## Computed distance to the site's neighbours and change in volume per atom for a set of point defects in crystals that contain copper

This table reports calculated distance to the site's neighbours and change in volume per atom for 14 point defects in crystals that contain copper. All values come from MACE-MPA-0 calculations performed in MACE 0.3.16.

```
crystal,crystal structure,defect,mean distance to neighbours (Å),change in volume (%)
CuO,P4_2/mmc,25% N,1.9075,-1.79
MgCu2SiS4,Pmn2_1,"Se-doped, cell of 32 atoms",2.4278,1.05
MgAl2Cu,Cmcm,12.5% Au,2.6903,1.36
ZnCu4,P-6m2,12.5% Fe,2.6028,0.08
TiAlCu6,Pmm2,"Si-doped, cell of 32 atoms",2.5952,-0.50
Co3Cu3Pt2,P-4m2,12.5% Ir,2.6117,-0.40
Cd2Co3Cu3N2,P-4m2,16.7% Mn,1.9004,0.41
TiTaCo8Cu2,R3m,12.5% Au,2.5360,6.27
Cu3AsS4,I-42m,"Sb-doped, cell of 32 atoms",2.5860,2.40
Co3Ni4Cu3,P3m1,8.33% Pd,2.5506,1.72
MgCu,CsCl type,"Al-doped, cell of 32 atoms",2.6270,-1.30
Al4Ni3Cu,R-3m,25% Ga,2.6858,0.84
Cu2ZnSnSe4,I-42m,"Pb-doped, cell of 32 atoms",2.8913,4.68
Cu,hcp,"4.17% Zn, −1.2% biaxial strain in the (0001) plane",2.5547,0.28
```

The data do not indicate a systematic dependence of the distance to the site's neighbours on the change in volume per atom. The distance to the site's neighbours ranges from 1.9004 Å for Cd2Co3Cu3N2 with 16.7% Mn to 2.8913 Å for Pb-doped Cu2ZnSnSe4.